# Crystals of space group P4mm: elastic constant C44, elastic constant C33, density and elastic constant C13

This record gives calculated elastic constant C44, elastic constant C33, density and elastic constant C13 for 6 crystals of space group P4mm. The calculations were run in the unnamed plane-wave code with r2SCAN+rVV10.

<table>
<tr><th>crystal</th><th>C44 (GPa)</th><th>C33 (GPa)</th><th>density (g/cm³)</th><th>C13 (GPa)</th></tr>
<tr><td>HfTiPb2O6</td><td>40</td><td>150</td><td>9.1</td><td>93.1</td></tr>
<tr><td>TiSnPb2O6</td><td>51</td><td>155</td><td>8.6</td><td>91.9</td></tr>
<tr><td>ZrTiPb2O6</td><td>38</td><td>126</td><td>7.9</td><td>89.2</td></tr>
<tr><td>Ba2TiPbO6</td><td>82</td><td>180</td><td>7.3</td><td>78.7</td></tr>
<tr><td>BaSnO2</td><td>46</td><td>50</td><td>6.6</td><td>53.5</td></tr>
<tr><td>LaBiI2O2</td><td>9</td><td>28</td><td>6.9</td><td>17.1</td></tr>
</table>

A higher elastic constant C13 mostly went together with a higher density. The trend did not hold for BaSnO2 compared with LaBiI2O2. Although BaSnO2 had the higher elastic constant C13 (53.5 GPa versus 17.1 GPa), its density (6.6 g/cm³) was lower than that of LaBiI2O2 (6.9 g/cm³). The density ranged from 6.6 g/cm³ for BaSnO2 to 9.1 g/cm³ for HfTiPb2O6.